Crystals with the Heusler structure and their calculated elastic constant C12, volume per atom and elastic constant C11

Each of the 7 crystals with the Heusler structure in the table was calculated with LDA in CP2K, and the rows give the resulting elastic constant C12, volume per atom and elastic constant C11.

```
crystal  C12 (GPa)  volume per atom (Å³)  C11 (GPa)
LaCdHg2         65                 23.73         98
ZnNi2Ge        185                 11.37        206
YCu2Pb          80                 17.66        127
LaZnHg2         68                 22.63         90
LaTlHg2         63                 25.04         75
TiZnNi2        188                 11.75        232
LaAlHg2         70                 23.16         85
```

In the volume per atom column, the top value is found for LaTlHg2 and the bottom value for ZnNi2Ge, 25.04 Å³ and 11.37 Å³ respectively. As a rule, where the volume per atom is larger, the elastic constant C12 is lower.

The volume per atom of TiZnNi2 is larger than that of ZnNi2Ge, 11.75 Å³ compared with 11.37 Å³, and still its elastic constant C12 is higher: 188 GPa for TiZnNi2, 185 GPa for ZnNi2Ge. The 4 crystals that contain lanthanum have a mean volume per atom of 23.64 Å³, the others one of 13.59 Å³.

Measured volumes are usually slightly larger than those from LDA, and measured densities correspondingly slightly lower.